For 9 crystals of space group Pm that contain copper, the lattice parameter a and formation energy were calculated with PBE, using GPAW 26.7.0, and are collected in the table. Unlike the other columns, the mean atomic mass follows from the formula alone.

```
crystal        a (Å)  formation energy (eV/atom)  mean atomic mass (u)
Cu2AgPd3Sn2     5.02                      −0.254                    99
CuAg2Sn         5.15                       0.027                    99
Al3In3Co2Cu2    5.17                      −0.151                    67
Ti2Al2Cu3Ag     5.19                      −0.139                    56
Al3In3Co2CuAu   5.27                      −0.153                    80
Cu2AgAu3Sn2     5.35                      −0.040                   133
Cu4AgAs3S4      5.47                      −0.104                    60
Cu3Au3Sn2       5.84                      −0.032                   127
ZnCu3Se3S       6.52                      −0.255                    66
```

No consistent tendency links the lattice parameter a to the mean atomic mass among the listed crystals.